Calculated values of density and minimum optical phonon frequency follow for 8 crystals of space group R3m that contain tin. Method: PET-OMat-S. Program: UPET 0.3.1.

| crystal | density (g/cm³) | min. optical phonon at Γ (cm⁻¹) |
|---|---|---|
| CuAgPdSn | 9.8 | 37 |
| NiCu4AgSn2 | 9.1 | 25 |
| Ge2Sn5C3 | 6.0 | 21 |
| Nb2Si3Sn2C3 | 5.7 | -58 |
| SiGe2Sn | 4.7 | 52 |
| Si2Ge7Sn | 4.7 | 37 |
| Si2GeSn | 4.2 | 67 |
| Si7Sn | 3.0 | 59 |

The density of CuAgPdSn is the highest in the set (9.8 g/cm³). The density of Si7Sn is the lowest (3.0 g/cm³). Sorting by density roughly reverses the order by minimum optical phonon frequency. A higher density mostly means a lower minimum optical phonon frequency. Compare CuAgPdSn and Nb2Si3Sn2C3. Density: 9.8 g/cm³ and 5.7 g/cm³. Minimum optical phonon frequency: 37 cm⁻¹ and -58 cm⁻¹. So CuAgPdSn has the higher density but the higher minimum optical phonon frequency. Read negative values as imaginary frequencies. Any such value means this form of the structure is not stable. Caveat: a calculated result does not mean the crystal can be made. Some of these crystals exist only on paper.